### Calculated electron affinity, band gap, surface energy and mean nearest-neighbour distance of films with (11-20) faces

For 9 films with (11-20) faces, we calculated electron affinity, band gap, surface energy and mean nearest-neighbour distance with r2SCAN+rVV10 in the unnamed plane-wave code. The results are in the table.

| crystal | crystal structure | film | electron affinity (eV) | band gap (eV) | surface energy (J/m²) | mean nearest-neighbour distance (Å) |
|---|---|---|---|---|---|---|
| HgZnTe2(11-20) | R3m | 6.8 Å | 3.9 | 1.39 | 0.3 | 2.648 |
| RbPb2AsBr2(11-20) | P-6m2 | 6.4 Å | 3.8 | 0.81 | 0.4 | 3.028 |
| Pb5Te3Se2(11-20) | R-3m | 6.7 Å | 4.3 | 0.22 | 0.6 | 2.907 |
| ZnS(11-20) | wurtzite | 5.8 Å | 3.2 | 3.27 | 0.7 | 2.267 |
| CaClF(11-20) | P6_3/mmc | 5.9 Å | 1.2 | 5.63 | 0.8 | 2.374 |
| BaMg2As2(11-20) | P-3m1 | 6.7 Å | 3.0 | 0.98 | 0.9 | 2.756 |
| LiNbO3(11-20) | R3c | 10.3 Å | 3.7 | 3.61 | 1.4 | 1.873 |
| InGaZnO4(11-20) | R3m | 6.7 Å | 4.4 | 2.10 | 1.4 | 1.929 |
| In2O3(11-20) | R-3c | 11.0 Å | 5.8 | 1.06 | 1.7 | 2.096 |

The band gap is largest for CaClF(11-20), with 5.63 eV, and smallest for Pb5Te3Se2(11-20), with 0.22 eV. The mean nearest-neighbour distance and the band gap mostly run against each other: a larger mean nearest-neighbour distance usually means a smaller band gap. The trend fails for CaClF(11-20) and InGaZnO4(11-20). CaClF(11-20) has the larger mean nearest-neighbour distance of the two, 2.374 Å against 1.929 Å. Still, its band gap is larger, at 5.63 eV against 2.10 eV.